# Survey of crystals of three elements with respect to Debye temperature and volume per atom

Calculations with rev-vdW-DF2 in CP2K 2026.2 were carried out for 7 crystals of three elements. The table gives the resulting Debye temperature and volume per atom.

```
crystal,elastic Debye temperature (K),volume per atom (Å³)
GaAlN2 (P-4m2),717.9,11.189
SrZrN2 (R-3m),589.6,14.726
Li2NiO2 (Immm),578.1,9.447
Si2GeSn (P-4m2),367.2,25.044
KSnP (P6_3mc),247.7,30.196
LiIn2Ir (Heusler),245.3,17.421
Sn2TeS (P4/mmm),234.8,30.015
```

At the two ends of the range in volume per atom are Li2NiO2, with 9.447 Å³, and KSnP, with 30.196 Å³. A larger volume per atom mostly goes together with a lower Debye temperature in this table. Not every pair follows the trend, however. GaAlN2 has a larger volume per atom than Li2NiO2, with 11.189 Å³ compared with 9.447 Å³, but its Debye temperature of 717.9 K is higher than the 578.1 K of Li2NiO2. The mean volume per atom is 28.418 Å³ for the 3 crystals that contain tin and 13.196 Å³ for all other crystals in the table.